## Summary of Debye temperature, elastic constant C12 and elastic constant C13 for crystals of space group P31m

The table lists the Debye temperature, elastic constant C12 and elastic constant C13 of 12 crystals of space group P31m, calculated with PET-OMat-S in UPET.

```json
[
  {"crystal": "ScAl2In3N6", "elastic Debye temperature (K)": 501.1, "C12 (GPa)": 104.45, "C13 (GPa)": 85.60},
  {"crystal": "In6AsN5", "elastic Debye temperature (K)": 336.2, "C12 (GPa)": 73.51, "C13 (GPa)": 61.55},
  {"crystal": "Al3GaB2N6", "elastic Debye temperature (K)": 938.5, "C12 (GPa)": 142.41, "C13 (GPa)": 103.33},
  {"crystal": "Si5SnC6", "elastic Debye temperature (K)": 914.8, "C12 (GPa)": 98.94, "C13 (GPa)": 51.82},
  {"crystal": "Al6AsN5", "elastic Debye temperature (K)": 735.5, "C12 (GPa)": 110.22, "C13 (GPa)": 77.26},
  {"crystal": "Ga6AsN5", "elastic Debye temperature (K)": 529.5, "C12 (GPa)": 85.65, "C13 (GPa)": 62.42},
  {"crystal": "MgCd3Cu2O6", "elastic Debye temperature (K)": 251.5, "C12 (GPa)": 82.50, "C13 (GPa)": 79.67},
  {"crystal": "Si5PbC6", "elastic Debye temperature (K)": 800.3, "C12 (GPa)": 97.47, "C13 (GPa)": 44.66},
  {"crystal": "ScAl2Ga3N6", "elastic Debye temperature (K)": 652.3, "C12 (GPa)": 121.32, "C13 (GPa)": 94.67},
  {"crystal": "Cd5HgSeS5", "elastic Debye temperature (K)": 199.6, "C12 (GPa)": 42.51, "C13 (GPa)": 35.13},
  {"crystal": "Mg3Zn3TeSe3S2", "elastic Debye temperature (K)": 259.8, "C12 (GPa)": 38.75, "C13 (GPa)": 31.65},
  {"crystal": "Al5GaN6", "elastic Debye temperature (K)": 856.5, "C12 (GPa)": 121.98, "C13 (GPa)": 87.59}
]
```

At the ends of the range of the Debye temperature stand Al3GaB2N6 (938.5 K) and Cd5HgSeS5 (199.6 K). On the whole, the elastic constant C12 is higher where the Debye temperature is higher, although the tendency is not strict. The tendency does not hold for Si5SnC6 compared with ScAl2Ga3N6. With Debye temperature values of 914.8 K and 652.3 K, their elastic constants C12 are 98.94 GPa and 121.32 GPa, so the elastic constant C12 of Si5SnC6 is lower. Among the 5 crystals that contain aluminium, the Debye temperature averages 736.8 K, against 470.2 K among the others. With one element moved down its group and the rest kept, the Debye temperature drops step by step (Al6AsN5 735.5 K, Ga6AsN5 529.5 K, In6AsN5 336.2 K). Calculations of this kind do not show whether all of these crystals can be made, and some of them exist only on paper.